The table lists 11 point defects in crystals that contain boron together with their maximum gap near the Fermi level, change in volume per atom and distance to the site's neighbours, as calculated with GFN1-xTB in tblite.

| crystal | crystal structure | defect | max. gap near the Fermi level (eV) | change in volume (%) | mean distance to neighbours (Å) |
|---|---|---|---|---|---|
| B3As2P | Imm2 | Se-doped, cell of 30 atoms | 1.62 | 0.236 | 2.0797 |
| BN | Cmc2_1 | C-doped, +1.6% biaxial strain in the (11-20) plane, cell of 32 atoms | 9.01 | 0.269 | 1.5890 |
| GaB4P5 | Cm | Si-doped, cell of 30 atoms | 0.91 | 0.419 | 2.0210 |
| B6AsP5 | Cm | 10% Si | 1.74 | 1.273 | 1.9847 |
| BP | R-3m | 6.25% Ge | 0.87 | 1.400 | 2.1199 |
| B3AsP2 | Pmm2 | Be-doped, cell of 24 atoms | 1.66 | 1.432 | 2.0719 |
| B5As2P3 | Imm2 | Ge-doped, cell of 30 atoms | 1.55 | 1.443 | 2.0596 |
| B2PN | Cm | O-doped, cell of 24 atoms | 1.27 | 3.793 | 1.9541 |
| B3PN2 | Cm | S-doped, cell of 36 atoms | 1.72 | 4.049 | 1.9195 |
| GaB5As6 | Pmm2 | Zn-doped, cell of 24 atoms | 0.22 | 4.848 | 2.3268 |
| BAs | zinc blende | Hg-doped, cell of 32 atoms | 1.01 | 5.729 | 2.3736 |

- At the top end of the maximum gap near the Fermi level column is C-doped BN (9.01 eV), and at the bottom end is Zn-doped GaB5As6 (0.22 eV).
- On the whole, the maximum gap near the Fermi level goes down as the distance to the site's neighbours goes up, although some crystals may not fit the trend.
- Compare Se-doped B3As2P with Si-doped GaB4P5. The distance to the site's neighbours is larger for Se-doped B3As2P (2.0797 Å against 2.0210 Å), but the maximum gap near the Fermi level of Se-doped B3As2P is larger (1.62 eV against 0.91 eV).
- Likewise, Be-doped B3AsP2 has a larger distance to the site's neighbours than O-doped B2PN (2.0719 Å and 1.9541 Å), while its maximum gap near the Fermi level is larger, with 1.66 eV for Be-doped B3AsP2 and 1.27 eV for O-doped B2PN.
- Averaged over the 3 crystals that contain nitrogen, the maximum gap near the Fermi level is 4.00 eV. The other crystals average 1.20 eV.